# Worked example with crystals that contain indium and their mean nearest-neighbour distance and minimum direct gap

In this example we computed the mean nearest-neighbour distance and minimum direct gap of 17 crystals that contain indium. Every calculation used rSCAN and was run in GPAW.

| crystal | structure | mean nearest-neighbour distance (Å) | minimum direct gap (eV) |
|---|---|---|---|
| InBN2 | R3m | 1.6988 | 1.209 |
| Al2GaInN4 | P3m1 | 1.9278 | 1.716 |
| InAlN2 | P3m1 | 1.9498 | 1.407 |
| GaInO3 | P6_3/mmc | 1.9971 | 2.328 |
| Ga3InN4 | P-43m | 1.9976 | 1.385 |
| AlIn2N3 | I-4m2 | 2.0352 | 0.882 |
| AlInP2 | P3m1 | 2.4138 | 2.040 |
| AlInAsP | Pmm2 | 2.4535 | 1.551 |
| Ga5InAs6 | P3m1 | 2.4675 | 0.443 |
| GaIn2AsP2 | P3m1 | 2.4802 | 0.420 |
| AlInAs2 | P3m1 | 2.5036 | 1.052 |
| InP | wurtzite | 2.5515 | 1.079 |
| GaIn2As3 | I-4m2 | 2.5610 | 0.179 |
| In3AsP2 | P3m1 | 2.5670 | 0.587 |
| In2AsP | P3m1 | 2.5777 | 0.517 |
| In2AsP | P-4m2 | 2.5821 | 0.513 |
| In4As3P | P-43m | 2.5966 | 0.292 |

Looking down the mean nearest-neighbour distance column, we found the largest value for In4As3P (2.5966 Å) and the smallest for InBN2 (1.6988 Å). The mean nearest-neighbour distance and the minimum direct gap tended to move in opposite directions. Crystals whose mean nearest-neighbour distance was larger mostly had a minimum direct gap that was smaller. Not all crystals followed this. Compared with InBN2, AlInP2 had a larger mean nearest-neighbour distance, 2.4138 Å against 1.6988 Å, and still a larger minimum direct gap, 2.040 eV against 1.209 eV. The tendency did not hold for In3AsP2 and GaIn2AsP2 either. Although In3AsP2 had a larger mean nearest-neighbour distance (2.5670 Å, compared with 2.4802 Å for GaIn2AsP2), its minimum direct gap (0.587 eV) was larger than that of GaIn2AsP2 (0.420 eV). AlInAsP and Ga5InAs6 had nearly the same mean nearest-neighbour distance (2.4535 Å and 2.4675 Å), but their minimum direct gap differed clearly: 1.551 eV against 0.443 eV.